# Calculated formation energy, bulk modulus and mean nearest-neighbour distance of crystals of space group Pm

For 9 crystals of space group Pm, the table gives formation energy, bulk modulus and mean nearest-neighbour distance as calculated with PET-OMat-S in UPET 0.3.1.

```
crystal      formation energy (eV/atom)  bulk modulus (GPa)  mean nearest-neighbour distance (Å)
Co2Ag3PdSn2                      0.0807                  99                                2.682
Ni4CuAgSb2                      -0.0010                 121                                2.562
Zr2TiPdSi4                      -0.6630                 136                                2.544
TiNiIr2Si4                      -0.4037                 137                                2.356
Hf2Ti5IrSi8                     -0.6926                 152                                2.506
Al4Ni3Pt                        -0.6723                 154                                2.449
Ni3PtSi3Ge                      -0.4670                 157                                2.340
Ti3MoSi4                        -0.6450                 159                                2.479
Ir4Si3Ge                        -0.5900                 198                                2.436
```

Crystals with a larger mean nearest-neighbour distance mostly have a lower bulk modulus, though not without exceptions. Ti3MoSi4 runs against this: its mean nearest-neighbour distance is larger than that of TiNiIr2Si4 (2.479 Å against 2.356 Å), yet its bulk modulus, 159 GPa, is higher than the 137 GPa of TiNiIr2Si4.

With a mean nearest-neighbour distance of 2.449 Å and 2.436 Å, Al4Ni3Pt and Ir4Si3Ge are close, but their bulk modulus differs clearly, 154 GPa against 198 GPa. Of the crystals in the table, Co2Ag3PdSn2 has the largest mean nearest-neighbour distance, 2.682 Å, and Ni3PtSi3Ge the smallest mean nearest-neighbour distance, 2.340 Å.